## Films with (100) faces with their computed density of states near the Fermi level and work function

We calculated the density of states near the Fermi level and work function for 9 films with (100) faces using rev-vdW-DF2 in CP2K 2026.2, and the results are gathered in the table. The geometries used here come from an earlier relaxation with r2SCAN, not with the method that produced the tabulated values.

| crystal | crystal structure | film | DOS within 0.2 eV of the Fermi level (states/eV per atom) | work function (eV) |
|---|---|---|---|---|
| Al4CuRu(100) | I422 | 8.9 Å | 0.531 | 4.40 |
| Rh2Ru5(100) | C2/m | 13.2 Å | 1.221 | 5.04 |
| RhW(100) | Pmma | 8.8 Å | 0.841 | 5.15 |
| BaMgSi(100) | P4/nmm | 9.2 Å | 0.260 | 2.76 |
| Ag2Mo3(100) | C2/m | 13.6 Å | 0.705 | 4.39 |
| AgAu2Pt3(100) | C2 | 7.0 Å | 0.857 | 5.84 |
| WMo5(100) | C2/m | 11.5 Å | 0.764 | 4.39 |
| LaPd2Sb2(100) | P4/nmm | 4.6 Å | 0.581 | 4.31 |
| YRh2Ge2(100) | I4/mmm | 8.2 Å | 0.560 | 4.34 |

The density of states near the Fermi level mostly follows the work function. Crystals whose work function is larger generally show a higher density of states near the Fermi level. A case that breaks the pattern is Al4CuRu(100). Its work function of 4.40 eV is larger than the 4.31 eV of LaPd2Sb2(100), and yet its density of states near the Fermi level, at 0.531 states/eV per atom, is lower than the 0.581 states/eV per atom of LaPd2Sb2(100). At 5.84 eV, AgAu2Pt3(100) tops the table in work function, while BaMgSi(100) sits at the bottom with 2.76 eV.